We calculated the mean nearest-neighbour distance, work function and band gap of 8 sheets that contain hafnium with r2SCAN, using the unnamed plane-wave code, and the results are collected in the table.

<table>
<tr><th>crystal</th><th>mean nearest-neighbour distance (Å)</th><th>work function (eV)</th><th>band gap (eV)</th></tr>
<tr><td>ZrHfTe2SeS</td><td>2.70</td><td>5.03</td><td>0.0</td></tr>
<tr><td>ZrHfSn2Se8</td><td>2.69</td><td>6.20</td><td>0.0</td></tr>
<tr><td>HfSnSe4</td><td>2.69</td><td>6.19</td><td>0.0</td></tr>
<tr><td>ZrHfTe2S2</td><td>2.66</td><td>5.06</td><td>0.0</td></tr>
<tr><td>HfSn2Te3SeS2</td><td>2.66</td><td>5.58</td><td>0.0</td></tr>
<tr><td>ZrHfTa2Se8</td><td>2.62</td><td>4.93</td><td>0.0</td></tr>
<tr><td>HfPtTe2SeS</td><td>2.59</td><td>4.67</td><td>0.0</td></tr>
<tr><td>HfVS4</td><td>2.43</td><td>6.24</td><td>0.0</td></tr>
</table>

We see no systematic link between the mean nearest-neighbour distance and the work function among these crystals.